For 11 crystals of space group P2_1/m that contain nitrogen, MACE 0.3.16 calculations at the MACE-MPA-0+D3(BJ) level give the lattice parameter c and volume per atom shown below.

```
crystal    c (Å)  volume per atom (Å³)
ScAlInN3    7.53                10.726
ScGaInN3    7.61                11.079
Si2GeN4     7.77                11.065
ZrSi2N4     7.85                12.346
Ge2SiN4     7.91                11.740
SiGeSnN4    8.25                13.100
Ge2SnN4     8.42                13.848
GeSn2N4     8.55                15.252
BaCSNCl     8.70                23.617
HfTiN2Cl2   8.99                18.048
BaCSIN      9.38                27.122
```

The volume per atom is mostly larger where the lattice parameter c is larger. Against this tendency, the lattice parameter c of Si2GeN4 exceeds that of ScGaInN3 (7.77 Å against 7.61 Å), while its volume per atom is smaller: 11.065 Å³ against 11.079 Å³. The largest lattice parameter c belongs to BaCSIN (9.38 Å), the smallest to ScAlInN3 (7.53 Å).